**Calculated lattice parameter c, mean nearest-neighbour distance and formation energy for crystals of space group P3m1 that contain chlorine**

For 6 crystals of space group P3m1 that contain chlorine, the lattice parameter c, mean nearest-neighbour distance and formation energy were calculated with r2SCAN+D3(BJ) in the unnamed plane-wave code and are given in the table.

| crystal | c (Å) | mean nearest-neighbour distance (Å) | formation energy (eV/atom) |
|---|---|---|---|
| Y2Bi2AsCl | 26.12 | 2.96 | -0.8375 |
| Y2Bi2SbCl | 25.21 | 3.03 | -0.6952 |
| Lu2Bi2AsCl | 25.91 | 2.92 | -0.7492 |
| Y2Bi2NCl | 27.22 | 2.82 | -0.8956 |
| Sc2Bi2AsCl | 25.68 | 2.87 | -0.7242 |
| Y2Bi2PCl | 26.12 | 2.92 | -0.8686 |

The formation energy ranges from -0.8956 eV/atom for Y2Bi2NCl to -0.6952 eV/atom for Y2Bi2SbCl. Crystals with a larger lattice parameter c tend to have a lower formation energy. Along Y2Bi2NCl -0.8956 eV/atom, Y2Bi2PCl -0.8686 eV/atom, Y2Bi2AsCl -0.8375 eV/atom, Y2Bi2SbCl -0.6952 eV/atom, where only one element changes down a group, the formation energy increases at every step.